**Computed Poisson's ratio, density of states near the Fermi level and elastic constant C12 across crystals that contain copper**

The table below lists the Poisson's ratio, density of states near the Fermi level and elastic constant C12 of 10 crystals that contain copper. All values were calculated with PBEsol in SIESTA 5.4.2. It should be kept in mind that some of these crystals exist only on paper, and calculations like these do not show whether they can be made.

```
crystal	Poisson's ratio	DOS within 0.2 eV of the Fermi level (states/eV per atom)	C12 (GPa)
CuS (zinc blende)	0.44	0.80	89.06
NiCu2Ag (I-4m2)	0.36	0.49	153.81
Mg2CdCu (Heusler)	0.32	0.28	62.31
InCuTeS (R3m)	0.39	0.29	55.60
CuAg (P4/mmm)	0.35	0.28	82.60
CdCu5 (P6/mmm)	0.32	0.33	108.21
Cu3IO (Pm-3m)	0.46	0.31	101.28
TiAlCoCu (P4mm)	0.31	0.69	118.42
CaCuSi (P-62m)	0.26	0.48	48.76
AlNiCuAg (F-43m)	0.41	0.41	153.21
```

In the Poisson's ratio column, the top value is found for Cu3IO and the bottom value for CaCuSi, 0.46 and 0.26 respectively. In these data the elastic constant C12 does not follow the Poisson's ratio in any evident way.